Minimum optical phonon frequency and mean nearest-neighbour distance for a set of crystals of space group P3m1

The following table gathers calculated minimum optical phonon frequency and mean nearest-neighbour distance for 17 crystals of space group P3m1. The calculations were performed in UPET 0.3.1 at the PET-MAD-S 1.6 level.

| crystal | min. optical phonon at Γ (cm⁻¹) | mean nearest-neighbour distance (Å) |
|---|---|---|
| ZnAg2SiH8 | −1039 | 1.6253 |
| CrWTeO9 | −312 | 1.8412 |
| Si5PbC6 | 71 | 1.9070 |
| Hf2TaSi3C6 | 42 | 1.9733 |
| ScAlIn4N6 | 50 | 2.0749 |
| AlIn2SbN2 | 33 | 2.1439 |
| TaNbN | 54 | 2.1770 |
| Nb5MoAs3C3 | 56 | 2.3391 |
| MgZn6HgS8 | 19 | 2.3580 |
| InAuS2 | 25 | 2.4580 |
| Cd2PCl | 37 | 2.5387 |
| Cd5Hg3SeS7 | 15 | 2.5593 |
| MgZn2Te2Se | 43 | 2.6052 |
| TaWGe | 85 | 2.6427 |
| CuPdSnSb | 100 | 2.6776 |
| Hg3Te2Se | 14 | 2.7635 |
| Pb2SbCl | 43 | 3.0595 |

The minimum optical phonon frequency is highest for CuPdSnSb, with 100 cm⁻¹, and lowest for ZnAg2SiH8, with −1039 cm⁻¹. No evident connection between the minimum optical phonon frequency and the mean nearest-neighbour distance emerges from these values. Those crystals that contain zinc, 3 in number, average −326 cm⁻¹ in minimum optical phonon frequency, whereas the rest average 22 cm⁻¹. In the table of phonon frequencies, a negative value denotes an imaginary frequency, which indicates that the structure is not stable in this form.